Computed net spin moment per atom and density of states near the Fermi level for films with (001) faces

For this sheet I ran PBEsol calculations in VASP 6.6.1 on 16 films with (001) faces. The table gives the resulting net spin moment per atom and density of states near the Fermi level.

```
crystal        crystal structure                     film  net moment per atom (μB)  DOS within 0.2 eV of the Fermi level (states/eV per atom)
NiCu(001)                   C2/m                    8.5 Å                       0.1                                                      1.241
V8Ni5Pd5(001)                  –   7 Å, Ni at the surface                       0.2                                                      1.106
Co3CuPd(001)                   –   8 Å, Cu at the surface                       1.1                                                      1.144
FeCoP(001)                  Pnma                    6.5 Å                       0.7                                                      0.792
Ni(001)                        –  10 Å, Ni at the surface                       0.6                                                      1.674
CoCu(001)                   P2/m                   12.1 Å                       0.8                                                      0.916
CoRh(001)                   P2/m                   12.6 Å                       1.1                                                      1.553
MnFeCo4(001)                   –   8 Å, Mn at the surface                       2.0                                                      1.118
FeNi(001)                      –   8 Å, Fe at the surface                       1.7                                                      0.907
Mn2ZnS3(001)                Immm                   10.7 Å                       1.4                                                      0.486
Ni2CuPt(001)                   –   8 Å, Pt at the surface                       0.2                                                      1.420
MnFeNi2(001)                   –   8 Å, Mn at the surface                       1.9                                                      0.879
LiCu2F5(001)                Cmcm                    9.7 Å                       0.2                                                      0.266
Fe(001)                        –  13 Å, Fe at the surface                       2.4                                                      1.179
Co(001)                      fcc                   15.7 Å                       1.7                                                      1.171
FeOsMoB4(001)                  –  12 Å, Os at the surface                       0.1                                                      0.477
```

Averaged over the 3 crystals that contain manganese, the net spin moment per atom is 1.8 μB. The remaining crystals average 0.8 μB. No clear tendency links the density of states near the Fermi level to the net spin moment per atom among these crystals.